Listed are 9 films that contain aluminium together with their ionisation energy, electron affinity and minimum direct gap. The values were calculated in GPAW with LDA. All structures used here were previously relaxed with PBE.

| crystal | crystal structure | film | ionisation energy (eV) | electron affinity (eV) | minimum direct gap (eV) |
|---|---|---|---|---|---|
| Al2SeS(100) | Pmn2_1 | 3.7 Å | 5.8 | 3.7 | 2.23 |
| AlSb(110) | zinc blende | 19.8 Å | 5.0 | 4.4 | 1.24 |
| AlP(110) | zinc blende | 11.7 Å | 5.9 | 4.7 | 1.65 |
| ScAlN2(11-20) | R-3m | 9.2 Å | 4.1 | 3.2 | 1.32 |
| YSc2AlN4(110) | – | 10 Å, Al at the surface | 5.0 | 4.6 | 0.33 |
| Al2CS(11-20) | R3m | 13.8 Å | 5.0 | 4.2 | 0.83 |
| AlN(110) | zinc blende | 9.3 Å | 6.0 | 3.4 | 2.86 |
| AlAs(110) | zinc blende | 10.1 Å | 5.5 | 4.7 | 1.27 |
| AlInS3(10-10) | R-3 | 5.5 Å | 6.5 | 5.0 | 1.60 |

Of all entries, the ionisation energy is highest for AlInS3(10-10) and lowest for ScAlN2(11-20), the values being 6.5 eV and 4.1 eV respectively. Taken as a whole, the data suggest that a larger minimum direct gap is usually accompanied by a higher ionisation energy. The tendency does not hold for Al2SeS(100) and AlInS3(10-10). With a minimum direct gap of 2.23 eV, Al2SeS(100) exceeds AlInS3(10-10) (1.60 eV) in this respect, but its ionisation energy of 5.8 eV is lower than that of AlInS3(10-10), which is 6.5 eV.